Crystals of space group R3c and their bulk modulus, shear modulus, volume per atom and elastic constant C11

For 7 crystals of space group R3c, the bulk modulus, shear modulus, volume per atom and elastic constant C11 were calculated with PET-OMAD-S, using UPET 0.3.1. The results are given in the following table.

| crystal | bulk modulus (GPa) | shear modulus (GPa) | volume per atom (Å³) | C11 (GPa) |
|---|---|---|---|---|
| K3SbS3 | 16.41 | 10.4 | 28.86 | 41.38 |
| LiSbS3 | 49.22 | 25.1 | 19.88 | 76.21 |
| AlGaSe3 | 75.78 | 29.5 | 20.81 | 127.25 |
| LiOsO3 | 156.83 | 77.9 | 9.65 | 257.06 |
| AlInO3 | 173.80 | 95.0 | 10.22 | 362.54 |
| ScAlO3 | 184.99 | 99.5 | 9.75 | 371.52 |
| AlGaO3 | 223.96 | 120.8 | 9.11 | 414.58 |

Crystals with a higher elastic constant C11 generally had a smaller volume per atom. This did not hold for AlGaSe3 and LiSbS3. The elastic constant C11 of AlGaSe3, 127.25 GPa, exceeded that of LiSbS3, 76.21 GPa, but the volume per atom of AlGaSe3 was larger, at 20.81 Å³ against 19.88 Å³. The volume per atom was largest for K3SbS3, at 28.86 Å³, and smallest for AlGaO3, at 9.11 Å³.